Calculated band gaps for crystals of space group R3m

I ran r2SCAN+D3(BJ) calculations in VASP 6.6.1 for 11 crystals of space group R3m, and the table collects their band gaps. Structure relaxation was done earlier with PBE, and I kept those structures here. The mean atomic mass column comes from the chemical formula alone.

| crystal | mean atomic mass (u) | band gap (eV) |
|---|---|---|
| Ga3AlAs4 | 67.0 | 0.87 |
| AlGa3In3P7 | 57.0 | 1.08 |
| ZnCuSe2 | 71.7 | 0.00 |
| Ga3In4As7 | 85.2 | 0.00 |
| KNaLi2I2Cl2 | 50.1 | 4.07 |
| Ga3In4P7 | 63.2 | 0.91 |
| ZnSnN2 | 53.0 | 0.00 |
| ZnSiN2 | 30.4 | 0.96 |
| SrLi4TeC | 36.4 | 0.17 |
| AlGa3In3Sb7 | 102.4 | 0.00 |
| Al4AsP3 | 34.5 | 1.67 |

Where the mean atomic mass is higher, the band gap is usually smaller. Ga3AlAs4 does not fit the trend. Compared with ZnSnN2, its mean atomic mass is higher (67.0 u against 53.0 u), while its band gap is larger (0.87 eV against 0.00 eV).